# Band gaps across a set of crystals that contain tin

The table below gives the band gaps of 12 crystals that contain tin, calculated with HSE06@PBE in GPAW 26.7.0. Before these calculations, the structures had been relaxed with PBEsol, which is not the method used for the values here. The mean atomic mass in the table is not a calculated result. It follows directly from the chemical formula.

| crystal | structure | mean atomic mass (u) | band gap (eV) |
|---|---|---|---|
| Al2SnO5 | Cmcm | 31.58 | 4.931 |
| HfSi2SnO8 | I-4 | 40.11 | 4.861 |
| HfGe2SnO8 | I-4 | 47.54 | 4.208 |
| SrZr2SnO6 | P4/mmm | 48.48 | 4.198 |
| Na2CaSnO4 | C2/m | 33.60 | 3.776 |
| SiSn3C4 | P-43m | 54.03 | 2.402 |
| MgSnN2 | Pna2_1 | 42.76 | 2.208 |
| Si2GeSn3N8 | Imm2 | 42.64 | 2.054 |
| ZnGeSnO4 | Imma | 45.82 | 1.468 |
| Sn2SeS3 | Imm2 | 68.76 | 1.334 |
| KSnSb | P6_3mc | 93.19 | 0.698 |
| Sn6SeS5 | P-3m1 | 79.29 | 0.160 |

- If we sort the table by band gap, Al2SnO5 comes out on top with 4.931 eV and Sn6SeS5 at the bottom with 0.160 eV.
- Here mean atomic mass and band gap tend to go in opposite directions: where the mean atomic mass is higher, the band gap is mostly smaller.
- The tendency does not hold everywhere. Take SrZr2SnO6 and Si2GeSn3N8: SrZr2SnO6 has the higher mean atomic mass, 48.48 u against 42.64 u, but its band gap of 4.198 eV is larger than the 2.054 eV of Si2GeSn3N8.
- Averaged over the 6 crystals that contain oxygen, the band gap is 3.907 eV, compared with 1.476 eV for the remaining ones.